The table lists the density and volume per atom of 12 crystals that contain oxygen, calculated with PBE in the unnamed code. The mean atomic mass was obtained from the formula and is not an output of the runs.

| crystal | mean atomic mass (u) | density (g/cm³) | volume per atom (Å³) |
|---|---|---|---|
| BO (P2_13) | 13.4 | 1.9 | 11.86 |
| CO2 (P4_2/nmc) | 14.7 | 2.7 | 9.14 |
| Al3GaO6 (R3) | 24.7 | 4.5 | 9.07 |
| GaO3 (I4/mmm) | 29.4 | 5.4 | 9.10 |
| MgZn3O4 (P-43m) | 35.6 | 4.8 | 12.27 |
| SnO3 (P2_1/m) | 41.7 | 5.3 | 13.08 |
| Sr4AlO5 (P3m1) | 45.7 | 4.5 | 16.97 |
| Zr3SiO (R-3m) | 63.6 | 6.2 | 16.99 |
| Hf2SiO4 (P-3m1) | 64.2 | 5.1 | 20.91 |
| Cd3O2 (I4/mmm) | 73.8 | 6.4 | 19.29 |
| La5O (I4/mmm) | 118.4 | 4.9 | 39.88 |
| Hf3NbO (R-3m) | 128.9 | 8.7 | 24.65 |

Compared pair by pair, the crystal whose density is higher usually has the higher mean atomic mass too. GaO3 and Sr4AlO5 run counter to this tendency. The density of GaO3 (5.4 g/cm³) exceeds that of Sr4AlO5 (4.5 g/cm³), whereas the mean atomic mass of GaO3 (29.4 u) is lower than that of Sr4AlO5 (45.7 u). Comparing Sr4AlO5 with GaO3, the heavier atoms point to a higher density for Sr4AlO5. The larger volume per atom of Sr4AlO5, 16.97 Å³ against 9.10 Å³, reverses this and makes Sr4AlO5 the less dense crystal.